The table below lists the formation energy and minimum optical phonon frequency of 6 crystals of space group Amm2 that contain carbon, all calculated with MACE-MPA-0 in MACE 0.3.16.

```
crystal    formation energy (eV/atom)  min. optical phonon at Γ (cm⁻¹)
CoNiC2                          0.620                           -81.49
GeSn4C3                         0.712                            64.00
W3MoC4                         -0.114                           140.95
WMo4C5                         -0.091                           126.10
Hf4Ti4CN7                      -1.701                           107.38
GaIn2W2C                        0.386                            14.44
```

The formation energy is highest for GeSn4C3 (0.712 eV/atom) and lowest for Hf4Ti4CN7 (-1.701 eV/atom). By and large, the formation energy falls as the minimum optical phonon frequency rises. Crystals whose minimum optical phonon frequency is higher tend to have a formation energy that is lower. GeSn4C3 goes against this: its minimum optical phonon frequency is higher than that of CoNiC2 (64.00 cm⁻¹ against -81.49 cm⁻¹), yet its formation energy is higher (0.712 eV/atom against 0.620 eV/atom). Phonon frequencies listed as negative are imaginary frequencies written in the usual way, and they show that this form of the structure is not stable.